# Point defects in crystals that contain rhodium: calculated defect formation energy and density of states near the Fermi level

Using r2SCAN in VASP 6.6.1, we calculate the defect formation energy and density of states near the Fermi level for each of 14 point defects in crystals that contain rhodium. The table shows the values.

```
crystal    crystal structure                                                defect  defect formation energy (eV)  DOS within 0.4 eV of the Fermi level (states/eV per atom)
Pt5Rh3                I4/mmm  Pt vacancy (next to 6 Pt and 6 Rh), cell of 31 atoms                          1.10                                                        1.5
Zr2Rh                 I4/mcm                   Zr-on-Rh antisite, cell of 24 atoms                          3.98                                                        1.2
RhRu3                  P-6m2                          Rh vacancy, cell of 35 atoms                          2.34                                                        0.9
HfRh3             Cu3Au type                          Rh vacancy, cell of 31 atoms                          1.58                                                        0.9
TiRh3             Cu3Au type                          Rh vacancy, cell of 31 atoms                          1.81                                                        0.9
RhRu11                  Amm2                      H interstitial, cell of 37 atoms                          0.33                                                        0.8
CaRh2            cubic Laves                      O interstitial, cell of 25 atoms                         −1.48                                                        0.8
Al3NiRh2               P-3m1                   Ni-on-Rh antisite, cell of 36 atoms                          0.86                                                        0.5
Rh2Bi           antifluorite                     Rh interstitial, cell of 25 atoms                          0.11                                                        0.5
RhGe                    Pnma                   Rh-on-Ge antisite, cell of 32 atoms                          3.90                                                        0.5
LaLuRh6B4             P6/mmm                          Rh vacancy, cell of 35 atoms                          2.75                                                        0.4
LaRhSi3                 I4mm                     Si interstitial, cell of 26 atoms                          2.59                                                        0.3
Al2CoRh               P4/mmm                   Rh-on-Co antisite, cell of 32 atoms                         −1.11                                                        0.3
CaRh2B2                 Fddd                           B vacancy, cell of 29 atoms                          1.74                                                        0.2
```

Of all entries, the Zr-on-Rh antisite in Zr2Rh shows the highest defect formation energy (3.98 eV) and the O interstitial in CaRh2 the lowest defect formation energy (−1.48 eV). No clear tendency connects density of states near the Fermi level and defect formation energy in the table.

The defects carry no charge, and the energies assume exchange of atoms with the pure elements.